Density of states near the Fermi level, surface energy and maximum atomic spin moment of films with (100) faces, calculated values

This brief covers 14 films with (100) faces. Their density of states near the Fermi level, surface energy and maximum atomic spin moment, as listed in the table, were calculated with PBEsol in Quantum ESPRESSO 7.5.

| crystal | crystal structure | film | DOS within 0.2 eV of the Fermi level (states/eV per atom) | surface energy (J/m²) | max. spin moment of an atom (μB) |
|---|---|---|---|---|---|
| Cr2AlB2(100) | Cmmm | 4.4 Å | 0.8 | 3.706 | 1.4 |
| HfVO4(100) | Cmmm | 13.1 Å | 0.2 | 0.643 | 0.8 |
| InFe2Sb(100) | P2_1 | 5.0 Å | 0.9 | 0.656 | 2.4 |
| CaMnZn2(100) | P4/nmm | 4.0 Å | 0.8 | 0.854 | 3.2 |
| NaNiO2(100) | C2/m | 10.1 Å | 0.2 | 0.959 | 0.7 |
| CoNiPt(100) | P4/nmm | 3.9 Å | 1.4 | 2.512 | 2.0 |
| MnP(100) | Pnma | 7.7 Å | 0.8 | 2.905 | 2.0 |
| AlCoPt(100) | I4mm | 6.9 Å | 0.8 | 2.012 | 1.9 |
| CaMnSn(100) | P4/nmm | 8.9 Å | 0.9 | 0.977 | 3.3 |
| Fe3Ni2(100) | C2/m | 11.3 Å | 1.0 | 2.479 | 2.6 |
| TiVO4(100) | Cmmm | 9.7 Å | 0.4 | 0.736 | 0.7 |
| MnCoAs(100) | P4/nmm | 3.6 Å | 1.2 | 1.766 | 3.1 |
| FeCo2Ni(100) | I-4m2 | 7.0 Å | 1.1 | 2.886 | 2.9 |
| FeCoB2(100) | Pmn2_1 | 6.0 Å | 0.6 | 3.436 | 1.8 |

For the 3 crystals that contain oxygen, the maximum atomic spin moment averages 0.7 μB. The remaining crystals average 2.4 μB. As a rule, though not without exception, the crystals with a larger maximum atomic spin moment also show a higher density of states near the Fermi level. CaMnZn2(100) and CoNiPt(100) run against this tendency. The maximum atomic spin moment of CaMnZn2(100) is larger (3.2 μB against 2.0 μB), yet its density of states near the Fermi level is lower (0.8 states/eV per atom against 1.4 states/eV per atom).